Calculations with HSE06, run in VASP, provide the band gaps of the 16 crystals of space group C2 below. The calculations use crystal structures relaxed beforehand with another method, r2SCAN. The mean atomic mass does not come from the calculations. It follows from the formula.

```
crystal         band gap (eV)  mean atomic mass (u)
SnSeS                     2.5                  76.6
Mg2Hg2Ge3PbAs8            0.3                  92.1
Cd2SeS                    1.8                  84.0
Na2BiSbO4                 2.0                  55.1
Zr3HfSe4S4                0.9                  74.7
TiSn3Se2S6                0.9                  62.9
Sc2In2P3F3                1.2                  46.9
AlGa2Ag3Se6               1.2                  80.3
LuYSc2Ta4O16              5.4                  55.6
Sc2In2N3F3                2.9                  41.9
Ag2HgSnSe2S2              0.6                  94.6
Li7Mn4RhO12               2.1                  23.5
Lu3Y3Ta2O14               5.0                  62.6
Zn2SnPbSb2As2             0.0                 106.3
Ni4WMo3O16                2.9                  40.1
Si3Ge5Sn2C10              2.1                  40.2
```

The table places LuYSc2Ta4O16 at the top in band gap with 5.4 eV and Zn2SnPbSb2As2 at the bottom with 0.0 eV. A higher mean atomic mass generally goes along with a smaller band gap in this table, although the trend is not strict.

Compared with Sc2In2P3F3, SnSeS has a higher mean atomic mass (76.6 u against 46.9 u) and still a band gap that is larger (2.5 eV against 1.2 eV). The 5 crystals that contain oxygen have a mean band gap of 3.5 eV, the others a mean of 1.3 eV. A similar mean atomic mass does not mean a similar band gap: TiSn3Se2S6 has 62.9 u and 0.9 eV, Lu3Y3Ta2O14 has 62.6 u and 5.0 eV.